The following table holds minimum direct gaps of 6 crystals of three elements, as computed with BLYP in Quantum ESPRESSO 7.5. Before these calculations, another method, PBE, relaxes the crystal structures. The mean atomic mass is not a calculated result. It follows directly from the formula.

```
crystal   structure  minimum direct gap (eV)  mean atomic mass (u)
LuYO3          P3m1                     4.52                    62
TiGeO4        F-43m                     4.30                    31
Ta3NbO10         Pm                     2.82                    57
CaBi2O4         R3m                     2.23                    75
Pb4Se3S       Pm-3m                     0.46                   137
RuTeSe       Pmn2_1                     0.88                   103
```

The table shows the mean atomic mass mostly running against the minimum direct gap: larger minimum direct gap, lower mean atomic mass. Compare LuYO3 with TiGeO4: the minimum direct gap of LuYO3 is larger (4.52 eV against 4.30 eV), and still its mean atomic mass is higher, at 62 u against 31 u. LuYO3 has the largest minimum direct gap in the table, at 4.52 eV, and Pb4Se3S the smallest, at 0.46 eV.